## Table of gap between filled and empty levels and maximum atomic spin moment for point defects in crystals that contain arsenic

For 6 point defects in crystals that contain arsenic, the gap between filled and empty levels and maximum atomic spin moment were calculated with PBE, using GPAW, and the results are collected in the table.

| crystal | crystal structure | defect | gap between filled and empty levels (eV) | max. spin moment of an atom (μB) |
|---|---|---|---|---|
| Ti2InFe4As | R-3m | Pb-doped, cell of 32 atoms | 0.00 | 0.15 |
| AlIn2As2P | Cm | 16.7% Fe | 0.08 | 3.24 |
| NaMnAs | P4/nmm | Mg-doped, cell of 24 atoms | 0.39 | 3.57 |
| Al5AsP4 | I-4 | As vacancy, cell of 39 atoms | 0.00 | 0.04 |
| AlAs | zinc blende | Al-on-As antisite, cell of 32 atoms | 0.00 | 0.18 |
| CaMgAsBr | Pmm2 | Mg vacancy, cell of 31 atoms | 0.23 | 0.27 |

Averaged over the 3 crystals that contain aluminium, the gap between filled and empty levels is 0.03 eV, and over the remaining ones it is 0.21 eV. As a rule, where the gap between filled and empty levels is larger, the maximum atomic spin moment is larger too. Compare the Mg vacancy in CaMgAsBr with AlIn2As2P with 16.7% Fe: although the Mg vacancy in CaMgAsBr has the larger gap between filled and empty levels, 0.23 eV as opposed to 0.08 eV, its maximum atomic spin moment (0.27 μB) is smaller than that of AlIn2As2P with 16.7% Fe (3.24 μB).